Calculated distance to the site's neighbours, substitution energy and change in volume per atom for phosphorus-doped crystals

I ran PET-OMat-S calculations in UPET for 18 phosphorus-doped crystals and collected their distance to the site's neighbours, substitution energy and change in volume per atom in the table below.

| crystal | crystal structure | defect | mean distance to neighbours (Å) | substitution energy (eV) | change in volume (%) |
|---|---|---|---|---|---|
| Si5Ge | Pmma | P-doped, cell of 48 atoms | 2.3885 | 0.141 | -0.298 |
| ScB2 | P6/mmm | P-doped, cell of 24 atoms | 1.9538 | -0.315 | 2.604 |
| SiC | P3m1 | P-doped, cell of 40 atoms | 2.1424 | 1.750 | 2.871 |
| Cu4Te3Se | P-6m2 | P-doped, cell of 32 atoms | 2.4478 | 0.333 | -1.910 |
| SiGe | Pmma | P-doped, cell of 32 atoms | 2.4042 | 0.150 | -0.247 |
| SiGeSn | P3m1 | P-doped, cell of 36 atoms | 2.5473 | 0.217 | 0.068 |
| Sr3SnO | Pm-3m | P-doped, cell of 35 atoms | 3.6457 | 0.290 | -1.304 |
| Si2GeSn | P3m1 | P-doped, cell of 36 atoms | 2.5122 | -0.291 | -0.593 |
| Hf3As2S3 | P-62m | P-doped, cell of 24 atoms | 2.8322 | -0.116 | -0.956 |
| ZrN | rock salt | P-doped, cell of 32 atoms | 2.4572 | 2.931 | 3.366 |
| TaSiC2 | P6_3mc | P-doped, cell of 32 atoms | 2.2685 | -0.003 | 2.876 |
| Si4GeC3 | I-42m | P-doped, cell of 32 atoms | 2.2561 | -0.086 | 3.421 |
| TiSiC2 | Cm | P-doped, cell of 40 atoms | 2.2571 | 0.737 | 2.470 |
| TaC | P6_3mc | P-doped, cell of 32 atoms | 2.4258 | 0.318 | 2.744 |
| ZnBeS2 | P3m1 | P-doped, −3% biaxial strain in the (0001) plane, cell of 36 atoms | 2.1532 | 2.083 | 0.204 |
| CdPbTeSe | R3m | P-doped, +3% biaxial strain in the (0001) plane, cell of 28 atoms | 2.8039 | 1.242 | -1.038 |
| Nb2FePtSn2 | I-42d | P-doped, cell of 24 atoms | 2.8053 | -0.084 | -2.159 |
| SiGe7 | P3m1 | P-doped, cell of 32 atoms | 2.4794 | 0.168 | 0.284 |

The substitution energy and the change in volume per atom do not appear to be related in any clear way here. Of all entries, P-doped ZrN comes out with the highest substitution energy (2.931 eV). The lowest substitution energy is that of P-doped ScB2, at -0.315 eV.

All defects here are neutral. Energies refer to atoms exchanged with the pure elements.